Log entry: mean nearest-neighbour distance and lattice parameter b of crystals of space group Pnma that contain nickel

The table holds 11 crystals of space group Pnma that contain nickel with their mean nearest-neighbour distance and lattice parameter b, all calculated with PET-OMAD-S using UPET.

```json
[
  {"crystal": "YNi", "mean nearest-neighbour distance (Å)": 2.6550, "b (Å)": 4.0835},
  {"crystal": "TiNiSi", "mean nearest-neighbour distance (Å)": 2.3767, "b (Å)": 3.6250},
  {"crystal": "NiB", "mean nearest-neighbour distance (Å)": 1.9437, "b (Å)": 2.9599},
  {"crystal": "Ni2Si", "mean nearest-neighbour distance (Å)": 2.3025, "b (Å)": 3.6938},
  {"crystal": "YAl3Ni", "mean nearest-neighbour distance (Å)": 2.5207, "b (Å)": 4.0034},
  {"crystal": "NiSi", "mean nearest-neighbour distance (Å)": 2.2661, "b (Å)": 3.3604},
  {"crystal": "HfNiSi", "mean nearest-neighbour distance (Å)": 2.4483, "b (Å)": 3.7534},
  {"crystal": "NiGe", "mean nearest-neighbour distance (Å)": 2.3270, "b (Å)": 3.4649},
  {"crystal": "ZrNi", "mean nearest-neighbour distance (Å)": 2.6240, "b (Å)": 4.1322},
  {"crystal": "TiNiGe", "mean nearest-neighbour distance (Å)": 2.4235, "b (Å)": 3.7013},
  {"crystal": "Ni4B3", "mean nearest-neighbour distance (Å)": 1.9869, "b (Å)": 2.9886}
]
```

YNi has the largest mean nearest-neighbour distance in the table (2.6550 Å), and NiB has the smallest mean nearest-neighbour distance (1.9437 Å). I see a tendency for the lattice parameter b to be larger where the mean nearest-neighbour distance is larger. Compare YNi and ZrNi. The mean nearest-neighbour distance of YNi is larger (2.6550 Å against 2.6240 Å), and still its lattice parameter b is smaller (4.0835 Å against 4.1322 Å).